For 16 crystals of space group P4/mmm, density, maximum zone-centre phonon frequency without LO shift and minimum optical phonon frequency were computed with SIESTA 5.4.2 at the PBEsol level and are collected below.

```
crystal    density (g/cm³)  max. phonon at Γ, no LO shift (cm⁻¹)  min. optical phonon at Γ (cm⁻¹)
Mg3BN3                 2.7                                1740.5                              150
KRu2BiO6               7.6                                 837.9                              -49
Sr2NbAlO6              5.4                                 764.8                               52
Ba2GaSbO6              6.9                                 643.5                              104
NbTeF2                 4.8                                 550.2                               71
LaBi2ClO4              7.7                                 501.8                               52
ZnCdO2                 7.6                                 494.4                               20
Li2InPTe               4.4                                 464.3                              -48
BaNa2BrN               3.7                                 344.7                               42
BaNa2IN                4.2                                 286.9                               51
AlCu                   5.8                                 279.9                              241
CsCuICl                3.9                                 278.1                             -132
YGa5Co                 7.0                                 252.7                               85
MgZnSe2                5.2                                 243.9                               57
LiInF2                 4.1                                 180.6                             -241
GaSb                   6.8                                 105.7                               30
```

Across the set, density spans 2.7 g/cm³ (Mg3BN3) to 7.7 g/cm³ (LaBi2ClO4). In this set, maximum zone-centre phonon frequency without LO shift and density appear unrelated. A mean density of 3.5 g/cm³ is found for the 3 crystals that contain nitrogen. The remaining crystals average 5.9 g/cm³. Any negative frequency in this table represents an imaginary phonon mode. Such modes indicate that the structure is unstable in its present form. Some of these crystals exist only on paper, and calculations of this type cannot tell whether all of them can be made.